# Computed volume per atom and band gap on the k-point mesh of crystals of space group Imm2

This table gives the volume per atom and band gap on the k-point mesh of 9 crystals of space group Imm2. The values come from PBE+U calculations run in VASP. Gaps under 0.1 eV are given as zero. No calculation was needed for the mean atomic mass. The formula determines it.

\begin{tabular}{lrrr}
\hline
crystal & mean atomic mass (u) & volume per atom (Å³) & gap on the k-point mesh (eV) \\
\hline
Eu4Dy6Si17 & 76 & 21.1 & 0.0 \\
Ni2W2Pb4O13 & 72 & 13.8 & 0.0 \\
La3EuAl14Pt2 & 67 & 20.9 & 0.0 \\
BaLu2V2O7 & 58 & 12.8 & 1.2 \\
RbHfNiO4 & 55 & 20.2 & 1.9 \\
RbVInO4 & 45 & 21.0 & 0.8 \\
VNi4GeO8 & 35 & 10.4 & 1.4 \\
KNaFe2F7 & 28 & 14.3 & 1.9 \\
Li2VFeF7 & 23 & 13.0 & 2.1 \\
\hline
\end{tabular}

A larger band gap on the k-point mesh tends to go with a lower mean atomic mass. The rule does not hold for every pair. Against the trend, the mean atomic mass of RbHfNiO4 is higher than that of VNi4GeO8, at 55 u against 35 u. This holds although the band gap on the k-point mesh of RbHfNiO4 is larger, at 1.9 eV against 1.4 eV.